**Results for crystals with the wurtzite structure: elastic constant C33, elastic constant C13, lattice parameter a and longitudinal speed of sound**

I have now computed elastic constant C33, elastic constant C13, lattice parameter a and longitudinal speed of sound for 12 crystals with the wurtzite structure with SevenNet-l3i5, running SevenNet 0.13.0, and the results are collected in the following table.

| crystal | C33 (GPa) | C13 (GPa) | a (Å) | longitudinal speed of sound (km/s) |
|---|---|---|---|---|
| InSb | 55.22 | 25.8 | 4.6883 | 3.099 |
| CdTe | 60.28 | 26.1 | 4.6833 | 3.074 |
| CuI | 71.23 | 28.1 | 4.2764 | 3.231 |
| SiSn | 98.25 | 29.8 | 4.2996 | 4.444 |
| GePb | 36.30 | 31.4 | 4.5132 | 2.366 |
| CdSe | 72.72 | 31.8 | 4.3915 | 3.429 |
| InP | 109.31 | 33.6 | 4.2125 | 4.847 |
| InAs | 81.31 | 33.6 | 4.3767 | 3.838 |
| HgS | 76.20 | 35.3 | 4.2464 | 3.060 |
| CuBr | 68.00 | 35.5 | 4.0199 | 3.384 |
| CdS | 83.90 | 38.8 | 4.2022 | 4.002 |
| CuCl | 71.44 | 41.0 | 3.8109 | 3.908 |

I find the largest lattice parameter a for InSb, at 4.6883 Å, and the smallest lattice parameter a for CuCl, at 3.8109 Å. Broadly, a crystal with a higher elastic constant C13 has a smaller lattice parameter a in these results. I note an exception in CdSe compared with CuI: its elastic constant C13 is higher (31.8 GPa versus 28.1 GPa), while its lattice parameter a is larger (4.3915 Å versus 4.2764 Å).